For 12 crystals of space group R3, the table gives density and volume per atom. The values come from PET-MAD-S 1.6 calculations that I run in UPET 0.3.1. The mean atomic mass is not a calculated result. It follows from the formula alone.

```
crystal	density (g/cm³)	volume per atom (Å³)	mean atomic mass (u)
Li2TaVO6	5.726	9.91	34
Si12Ge3C	3.374	17.44	35
Na2TaVO6	5.570	11.15	37
TiZn2SnO6	6.085	10.73	39
Sc2AlBiO6	6.069	11.54	42
Co3NiSi4	6.820	10.59	43
Mg5ZnSe6	3.550	25.75	55
Zn3SeS2	4.551	20.63	57
Sr2Al3Ge3PbH3	4.815	19.67	57
Ag6AsPS6	5.211	21.52	68
Ge7Sn	5.805	22.42	78
Au4SnSb	13.824	20.59	171
```

I see a tendency for the mean atomic mass to be higher in crystals whose volume per atom is larger. Against this tendency, Si12Ge3C has a larger volume per atom than Co3NiSi4 (17.44 Å³ against 10.59 Å³) and yet a lower mean atomic mass (35 u against 43 u).

This kind of calculation leaves open whether each of these crystals can be made, and a few of them exist only on paper.